This table holds calculated bulk modulus, volume per atom and shear modulus of 13 crystals of four elements. Method: PET-MAD-S 1.6, program: UPET 0.3.1.

| crystal | structure | bulk modulus (GPa) | volume per atom (Å³) | shear modulus (GPa) |
|---|---|---|---|---|
| Sc2Nb2CN3 | R-3m | 223 | 11.32 | 135 |
| NbInSi2O8 | I-4m2 | 224 | 10.63 | 97 |
| Ba4HCl4F3 | I-42m | 42 | 23.44 | 19 |
| CrWMoO9 | P2/m | 170 | 14.17 | 108 |
| KHfPBr2 | P-6m2 | 42 | 30.80 | 11 |
| LiIn3Sb2Te2 | P-4m2 | 32 | 34.04 | 16 |
| NbW4MoC6 | P-6m2 | 310 | 10.69 | 209 |
| Al5InAs3P3 | Cm | 70 | 22.53 | 40 |
| ZnCdSi2As4 | I-4 | 66 | 22.73 | 39 |
| Zn2SiGeN4 | Pc | 190 | 10.79 | 112 |
| Cd8Te3Se3S2 | Pm | 45 | 30.18 | 14 |
| Al2GaAs2P | I-4m2 | 70 | 22.09 | 42 |
| YZrHCl | R3m | 66 | 19.46 | 37 |

Where the volume per atom is larger, the bulk modulus is usually lower. Al5InAs3P3 does not fit this trend. Its volume per atom is larger than that of YZrHCl (22.53 Å³ against 19.46 Å³), yet its bulk modulus is higher (70 GPa against 66 GPa). Split by whether they contain niobium, the crystals give mean volume per atom values of 10.88 Å³ (3 crystals) and 23.02 Å³ (the rest).